Lattice parameter b and lattice parameter a of crystals of space group Pmc2_1 that contain antimony

For 7 crystals of space group Pmc2_1 that contain antimony I computed the lattice parameter b and lattice parameter a using PBEsol as implemented in the unnamed plane-wave code. The values are collected below.

\begin{tabular}{lrr}
\hline
crystal & b (Å) & a (Å) \\
\hline
GaInSbN & 6.897 & 3.9509 \\
GaInSbAs & 7.452 & 4.2739 \\
InAlSb2 & 7.724 & 4.4662 \\
SrLi2CdSb2 & 8.321 & 4.6035 \\
BaNa2CdSb2 & 9.034 & 4.8591 \\
Na2SrCdSb2 & 9.080 & 4.7466 \\
K2SrCdSb2 & 9.801 & 4.9162 \\
\hline
\end{tabular}

Crystals with a larger lattice parameter a mostly have a larger lattice parameter b as well, though not without exceptions. BaNa2CdSb2 does not fit this: its lattice parameter a is larger than that of Na2SrCdSb2 (4.8591 Å against 4.7466 Å), yet its lattice parameter b is smaller (9.034 Å against 9.080 Å).